**Table of density of states near the Fermi level, Fermi velocity and lattice parameter a for crystals of space group F-43m that contain platinum**

For 16 crystals of space group F-43m that contain platinum, the density of states near the Fermi level, Fermi velocity and lattice parameter a were calculated with PBEsol in Quantum ESPRESSO and are given below.

```
crystal   DOS within 0.2 eV of the Fermi level (states/eV per atom)  mean Fermi velocity (×10⁵ m/s)  a (Å)
ZrHfAlPt                                                      1.522                             2.5  6.546
LiAgPtSn                                                      0.311                            10.4  6.385
InCdPtPb                                                      0.512                             9.5  6.991
CdPtRhBi                                                      0.908                             3.4  6.620
ScAlCdPt                                                      0.455                             5.0  6.509
Li2GaPt                                                       0.335                             8.8  5.988
LiPtRhBi                                                      0.882                             2.8  6.391
ZnGaAgPt                                                      0.322                            10.2  6.228
LiZnPtSn                                                      0.262                             9.9  6.296
Li2AlPt                                                       0.338                             8.7  5.992
MnAgPtGe                                                      0.360                             5.8  6.253
LiInPtPb                                                      0.326                             8.6  6.706
Li2InPt                                                       0.351                             8.8  6.283
CuAgPtSn                                                      0.328                            10.0  6.341
InCuPtPb                                                      0.538                             7.6  6.683
Li2PtSb                                                       0.301                             8.4  6.273
```

Density of states near the Fermi level and Fermi velocity mostly move in opposite directions in this set. InCdPtPb and Li2PtSb do not follow this: InCdPtPb has the higher density of states near the Fermi level (0.512 states/eV per atom against 0.301 states/eV per atom), but its Fermi velocity is higher (9.5 ×10⁵ m/s against 8.4 ×10⁵ m/s). The 3 crystals that contain tin have a mean Fermi velocity of 10.1 ×10⁵ m/s. For the others, the mean is 6.9 ×10⁵ m/s. LiAgPtSn has the highest Fermi velocity in the table (10.4 ×10⁵ m/s), and ZrHfAlPt has the lowest Fermi velocity (2.5 ×10⁵ m/s).